### Crystals of two elements, calculated minimum direct gaps

I calculated the minimum direct gaps for 8 crystals of two elements with PBE0, using Quantum ESPRESSO, and list the results below. Before these calculations, I relaxed all structures with PBEsol. Unlike the other columns, the mean atomic mass is fixed by the formula.

| crystal | structure | minimum direct gap (eV) | mean atomic mass (u) |
|---|---|---|---|
| NaBr | rock salt | 6.03 | 51.4 |
| TiO2 | Fd-3m | 5.73 | 26.6 |
| KF | rock salt | 9.14 | 29.0 |
| BaF2 | fluorite | 9.78 | 58.4 |
| NaI | rock salt | 5.65 | 74.9 |
| B2O3 | P3_121 | 9.47 | 13.9 |
| NaCl | rock salt | 7.21 | 29.2 |
| LiO | P6_3/mmc | 5.15 | 11.5 |

The minimum direct gap is largest for BaF2 and smallest for LiO. I see no clear relation between mean atomic mass and minimum direct gap in this table.